The table lists 9 crystals that contain titanium together with their degree of spin polarisation near the Fermi level, maximum atomic spin moment and density of states near the Fermi level, as calculated with PBE in SIESTA 5.4.2. For the geometry, we relied on structures relaxed earlier with PBEsol.

```
crystal            degree of spin polarisation (%)  max. spin moment of an atom (μB)  DOS within 0.2 eV of the Fermi level (states/eV per atom)
TiFeO3 (R-3)                                   100                               3.6                                                      0.391
La2TiFeO6 (R-3)                                100                               3.6                                                      0.319
BaTi3O6 (P4/mmm)                                57                               1.5                                                      0.361
Ti4FeNiIr2 (R-3m)                               18                               1.3                                                      0.794
TiCo (P4/nmm)                                   11                               1.0                                                      1.063
ScTiGa2O6 (R3)                                  97                               0.8                                                      0.478
BaHfTi2O6 (R32)                                 47                               0.6                                                      0.379
TiVCN (P3m1)                                    17                               0.4                                                      0.761
TiTaCu2 (P4/mmm)                                 2                               0.2                                                      1.089
```

On the whole, the degree of spin polarisation near the Fermi level goes down as the density of states near the Fermi level goes up, although some crystals may not fit the trend. TiFeO3 and BaTi3O6 go against this. The density of states near the Fermi level of TiFeO3 is higher (0.391 states/eV per atom versus 0.361 states/eV per atom), but its degree of spin polarisation near the Fermi level, 100 %, is higher than the 57 % of BaTi3O6. A further exception is ScTiGa2O6 compared with BaHfTi2O6. Although the density of states near the Fermi level of ScTiGa2O6 is higher (0.478 states/eV per atom versus 0.379 states/eV per atom), its degree of spin polarisation near the Fermi level is higher (97 % versus 47 %).